# Films with (100) faces, with band gap and ionisation energy

This table holds calculated band gap and ionisation energy for 10 films with (100) faces. The method is PBE0@PBE, and the program is GPAW. The crystal structures were relaxed beforehand with PBEsol, a different method from the one used here.

```
crystal,crystal structure,film,band gap (eV),ionisation energy (eV)
LaTaSi2O8(100),I-4m2,3.4 Å,4.544,8.34
HfO2(100),P4_2/nmc,7.1 Å,6.262,7.36
AlIn4SbP4(100),I-4,18.7 Å,2.233,5.25
KLiZnS2(100),I-4m2,7.8 Å,4.475,6.57
ZrO2(100),P2_1/c,5.1 Å,5.904,8.90
Si2Ge3Sn(100),I-4m2,"4.0 Å, H-capped",2.858,5.41
GaAl3N4(100),Pmn2_1,6.3 Å,4.531,7.14
Cd4HgTe5(100),I-4,5.1 Å,3.060,6.19
LiGaS2(100),Pna2_1,9.8 Å,4.380,7.22
GaPO4(100),I-4,4.9 Å,5.689,9.96
```

- The band gap ranges from 2.233 eV for AlIn4SbP4(100) up to 6.262 eV for HfO2(100).
- Crystals with a higher ionisation energy mostly have a larger band gap too.
- GaPO4(100) and HfO2(100) go against this. GaPO4(100) has the higher ionisation energy, 9.96 eV to 7.36 eV, while its band gap of 5.689 eV is smaller than the 6.262 eV of HfO2(100).
- The 4 crystals that contain oxygen have a mean band gap of 5.600 eV. The others average 3.590 eV.
- HfO2(100) and LiGaS2(100) have nearly the same ionisation energy, 7.36 eV and 7.22 eV, but clearly different band gaps: 6.262 eV against 4.380 eV.